### Results for the bulk modulus, formation energy and Young's modulus of crystals that contain tantalum

The table lists the bulk modulus, formation energy and Young's modulus of 9 crystals that contain tantalum, calculated with SevenNet-0 in SevenNet. Unlike the other columns, the mean atomic mass was derived from the formula rather than calculated.

| crystal | structure | bulk modulus (GPa) | formation energy (eV/atom) | mean atomic mass (u) | Young's modulus (GPa) |
|---|---|---|---|---|---|
| TaNbC2 | Fd-3m | 306.3 | -0.590 | 74 | 350 |
| TaW2Mo | F-43m | 274.8 | -0.225 | 161 | 119 |
| TiTaW2Mo4 | R-3m | 248.3 | -0.250 | 123 | 132 |
| Ta2WMo | Immm | 242.8 | -0.174 | 160 | 122 |
| ZrTaVN3 | P-6 | 239.8 | -1.014 | 61 | 161 |
| TaCo2Ag | P4/mmm | 169.6 | 0.183 | 102 | 117 |
| Ta2V2Si4AsP3 | I4mm | 166.3 | -0.519 | 62 | 108 |
| Ta2Si3Ge | Amm2 | 163.6 | -0.265 | 86 | 93 |
| TiTaNbAl9 | Cm | 119.4 | -0.380 | 47 | 74 |

A higher bulk modulus was, as a rule, accompanied by a higher Young's modulus. One deviation concerned TaW2Mo and ZrTaVN3. Although TaW2Mo had the higher bulk modulus, with 274.8 GPa against 239.8 GPa, its Young's modulus (119 GPa) was lower than that of ZrTaVN3 (161 GPa). Of the crystals listed, TaNbC2 had the highest Young's modulus (350 GPa) and TiTaNbAl9 the lowest (74 GPa). It should be kept in mind that such calculations did not determine whether each of these crystals can be made, as some are purely hypothetical.